## Log entry: minimum direct gaps of crystals of three elements

This entry collects minimum direct gaps of 11 crystals of three elements. We calculated everything with evGW0@r2SCAN, using VASP. Before these calculations, all structures had been relaxed with HSE06+D3. For the mean atomic mass, the formula is all we need, so it isn't a result of the calculations.

| crystal | structure | minimum direct gap (eV) | mean atomic mass (u) |
|---|---|---|---|
| Bi2Te2S | R-3m | 0.72 | 141 |
| InSiTe3 | P-31m | 1.39 | 105 |
| AlIn2Se3 | P1 | 2.20 | 82 |
| La2Te2S | R-3m | 2.42 | 113 |
| Al2TeSe | P-6m2 | 2.71 | 65 |
| MoH3F3 | R3m | 5.81 | 22 |
| FeC5O5 | C2/c | 6.82 | 18 |
| NbInF8 | Amm2 | 8.37 | 36 |
| NbGaF8 | Cmmm | 8.51 | 31 |
| ScNbF8 | Amm2 | 8.82 | 29 |
| NbAlF8 | Amm2 | 10.48 | 27 |

On the whole, crystals with a higher mean atomic mass have a smaller minimum direct gap, though not every pair follows this. NbGaF8 and MoH3F3 don't fit this. The mean atomic mass of NbGaF8 is higher (31 u vs. 22 u), but its minimum direct gap of 8.51 eV is larger than the 5.81 eV of MoH3F3. Same story for ScNbF8 versus FeC5O5. The mean atomic mass of ScNbF8 is higher, 29 u compared with 18 u, but its minimum direct gap is larger, at 8.82 eV against 6.82 eV for FeC5O5. Of all crystals in the table, NbAlF8 has the largest minimum direct gap (10.48 eV) and Bi2Te2S the smallest minimum direct gap (0.72 eV).